### The Young's modulus, elastic constant C11, elastic constant C12 and volume per atom of crystals of space group P4/mmm that contain platinum

This table covers 9 crystals of space group P4/mmm that contain platinum. Its columns show the Young's modulus, elastic constant C11, elastic constant C12 and volume per atom. Each value is the result of a calculation with EAM, done in LAMMPS.

| crystal | Young's modulus (GPa) | C11 (GPa) | C12 (GPa) | volume per atom (Å³) |
|---|---|---|---|---|
| Fe6AgPt | 80.2 | 161.75 | 103.42 | 12.77 |
| Ni2PdPt | 151.4 | 268.32 | 122.64 | 12.80 |
| Fe4CoPt5 | 163.2 | 324.07 | 146.93 | 12.85 |
| Co9Ni2Pt | 165.9 | 221.70 | 158.84 | 11.33 |
| Co6NiPt | 160.5 | 221.66 | 161.04 | 11.45 |
| FeCo6Pt7 | 178.7 | 342.47 | 162.95 | 12.87 |
| FeNiPdPt | 152.8 | 237.32 | 167.08 | 13.04 |
| CuAgPt2 | 180.6 | 264.12 | 186.37 | 14.17 |
| NiPt2W | 127.9 | 231.88 | 214.05 | 14.49 |

NiPt2W has the largest volume per atom in the table, at 14.49 Å³. Co9Ni2Pt has the smallest, at 11.33 Å³. The volume per atom and the elastic constant C12 tend to rise together. Where the volume per atom is larger, the elastic constant C12 is usually higher too.

Not every crystal fits. Fe6AgPt has a larger volume per atom than Co9Ni2Pt, 12.77 Å³ against 11.33 Å³. Yet its elastic constant C12 is lower, 103.42 GPa against 158.84 GPa. Compare Fe6AgPt and FeCo6Pt7. Their volume per atom barely differs: 12.77 Å³ against 12.87 Å³. Their elastic constant C12 does: 103.42 GPa against 162.95 GPa. The 4 crystals that contain cobalt have a mean volume per atom of 12.12 Å³. The others average 13.45 Å³.